For 6 crystals that contain molybdenum, the table gives minimum direct gaps. The values come from revPBE calculations that I run in GPAW 26.7.0. The structures come from an earlier relaxation with PBE+D3(BJ), not with the method used here. The mean atomic mass is not a calculated result. It follows from the formula alone.

```
crystal  structure  mean atomic mass (u)  minimum direct gap (eV)
MoS2           R3m                    53                     1.75
MoS2      P6_3/mmc                    53                     1.69
MoSeS        P-3m1                    69                     1.57
MoSe2     P6_3/mmc                    85                     1.44
Mo2TeS3       P3m1                    69                     0.97
WMoTeS3       P3m1                    84                     0.80
```

Of all the crystals here, MoS2 (R3m) comes out with the largest minimum direct gap (1.75 eV), while WMoTeS3 has the smallest (0.80 eV). As a rule, though not a strict one, a crystal with a higher mean atomic mass has a smaller minimum direct gap.

MoSe2 and Mo2TeS3 go against this: MoSe2 has the higher mean atomic mass (85 u against 69 u), yet its minimum direct gap is larger, 1.44 eV against 0.97 eV. Nearly the same mean atomic mass, 85 u for MoSe2 and 84 u for WMoTeS3, comes here with clearly different values of minimum direct gap: 1.44 eV and 0.80 eV.